Band gap, surface energy and density of states near the Fermi level for a set of films with (11-20) faces that contain tellurium

For 9 films with (11-20) faces that contain tellurium, the band gap, surface energy and density of states near the Fermi level were calculated with PBEsol in VASP 6.6.1, and the results are collected in the table.

```
crystal,crystal structure,film,band gap (eV),surface energy (J/m²),DOS within 0.2 eV of the Fermi level (states/eV per atom)
Cd2SnTeSe2(11-20),P3m1,6.3 Å,0.000,0.54,0.30
PtTeSe(11-20),P3m1,11.8 Å,0.000,0.96,0.42
SnTeSe(11-20),P3m1,8.3 Å,0.000,0.36,0.45
In2TeSe(11-20),R-3m,6.4 Å,0.000,0.40,0.46
Bi2TeSe(11-20),R-3m,9.4 Å,0.000,0.34,0.54
NiPtTe2(11-20),R3m,7.8 Å,0.000,0.81,0.65
NiTe(11-20),NiAs type,6.0 Å,0.000,0.68,0.72
ZnCuTe2(11-20),P3m1,6.2 Å,0.000,0.43,0.75
CrFeTeSe(11-20),P3m1,3.9 Å,0.000,0.47,1.14
```

Knowing the density of states near the Fermi level of a crystal in this table says little about its surface energy.